The table lists the Young's modulus and lattice thermal conductivity at 300 K of 8 crystals of three elements, as calculated with r2SCAN in the unnamed plane-wave code.

```
crystal   structure  Young's modulus (GPa)  lattice thermal conductivity at 300 K (W/(m K))
MgZnO2       Pmc2_1                  124.5                                            33.09
Zr2N2O       I4/mmm                  112.0                                            24.85
Ga3InAs4      P-43m                  102.7                                            23.42
ZnCdO2        P-4m2                   70.8                                            17.29
CuInS2        P-4m2                   72.7                                            10.04
Cu2GeTe3       Imm2                   65.6                                             9.14
CdSnAs2       I-42d                   66.5                                             9.13
CdGeAs2       I-42d                   79.7                                             7.48
```

Of all entries, the lattice thermal conductivity at 300 K is highest for MgZnO2 (33.09 W/(m K)) and lowest for CdGeAs2 (7.48 W/(m K)). Crystals with a higher Young's modulus tend to have a higher lattice thermal conductivity at 300 K as well. This tendency is not followed by CdGeAs2 and ZnCdO2. Although CdGeAs2 has the higher Young's modulus (79.7 GPa against 70.8 GPa), its lattice thermal conductivity at 300 K is lower (7.48 W/(m K) against 17.29 W/(m K)). A mean lattice thermal conductivity at 300 K of 25.08 W/(m K) is found for the 3 crystals that contain oxygen, compared with 11.84 W/(m K) for the remainder.